Table of formation energy and elastic constant C44: crystals of space group P3m1 that contain oxygen

The table gives formation energy and elastic constant C44 for 7 crystals of space group P3m1 that contain oxygen, calculated with MACE-MPA-0 in MACE. Unlike the other columns, mean atomic mass is taken from the formula, not calculated.

```
crystal	mean atomic mass (u)	formation energy (eV/atom)	C44 (GPa)
MgHgO2	64.2	-1.493	10
CaTiTeO2	49.5	-2.334	48
ZrHfNbPb3O9	75.2	-2.479	19
CaTiSeO2	39.8	-2.517	67
CaTiSO2	30.4	-2.583	75
ScInO3	41.6	-2.588	68
LuYO3	62.4	-3.702	84
```

The highest elastic constant C44 is that of LuYO3, at 84 GPa, and the lowest is that of MgHgO2, at 10 GPa. Where the formation energy is higher, the elastic constant C44 is mostly lower. CaTiTeO2 and ZrHfNbPb3O9 go against this tendency. The formation energy of CaTiTeO2 is −2.334 eV/atom and that of ZrHfNbPb3O9 is −2.479 eV/atom, but the elastic constant C44 of CaTiTeO2, 48 GPa, is higher than that of ZrHfNbPb3O9, 19 GPa. For CaTiSO2 75 GPa, CaTiSeO2 67 GPa, CaTiTeO2 48 GPa, which differ only in one element from the same group, the elastic constant C44 falls steadily.